Calculated values of minimum direct gap, density and lattice parameter a: crystals with the zinc-blende structure

For each of the 8 crystals with the zinc-blende structure below, the minimum direct gap, density and lattice parameter a were calculated with r2SCAN+D4, using VASP.

```
crystal,minimum direct gap (eV),density (g/cm³),a (Å)
CdTe,1.2,5.73,6.53
CdSe,1.0,5.56,6.12
CdS,1.6,4.76,5.86
AlAs,2.7,3.74,5.66
GaAs,1.0,5.35,5.64
ZnS,2.8,4.18,5.37
BSb,2.9,6.12,5.24
BAs,3.5,5.25,4.77
```

There is a broad tendency for the lattice parameter a to fall as the minimum direct gap rises, with some exceptions. The tendency does not hold for CdS and GaAs. Although CdS has a larger minimum direct gap (1.6 eV, against 1.0 eV for GaAs), its lattice parameter a of 5.86 Å is larger than the 5.64 Å of GaAs.

Averaged over the 3 crystals that contain cadmium, the minimum direct gap is 1.3 eV, compared with 2.6 eV for the others. Going down the group for one element, as in CdS 1.6 eV, CdSe 1.0 eV, CdTe 1.2 eV, the minimum direct gap changes direction along the way.